# Calculated maximum atomic spin moments of crystals of space group R-3m that contain iron

The table below lists the maximum atomic spin moments of 7 crystals of space group R-3m that contain iron, as calculated with PBE in SIESTA 5.4.2. All structures used here had been relaxed beforehand, with PBEsol. No calculation is needed for the mean atomic mass, which is determined by the formula of each crystal.

| crystal | mean atomic mass (u) | max. spin moment of an atom (μB) |
|---|---|---|
| CrFeIr4Ge2 | 127.7 | 2.989 |
| CrFeRh4Ge2 | 83.1 | 3.065 |
| Fe3Ni4Pt | 74.7 | 2.689 |
| CrFeCo4Ge2 | 61.1 | 2.803 |
| Fe2Ni3 | 57.6 | 2.501 |
| V7Fe6 | 53.2 | 1.071 |
| CaFe4O8 | 30.1 | 1.437 |

If the crystals are compared pairwise, the one with the higher mean atomic mass mostly also has the larger maximum atomic spin moment. Exceptions do occur. For CrFeIr4Ge2, a mean atomic mass of 127.7 u is found together with a maximum atomic spin moment of 2.989 μB, and for CrFeRh4Ge2, a mean atomic mass of 83.1 u together with a maximum atomic spin moment of 3.065 μB. Thus CrFeIr4Ge2 has the higher mean atomic mass, but its maximum atomic spin moment is smaller. Of the crystals listed, CrFeRh4Ge2 has the largest maximum atomic spin moment (3.065 μB), while V7Fe6 has the smallest maximum atomic spin moment (1.071 μB).

It should be kept in mind that such calculations cannot establish whether every crystal listed can be made. Some are known only on paper.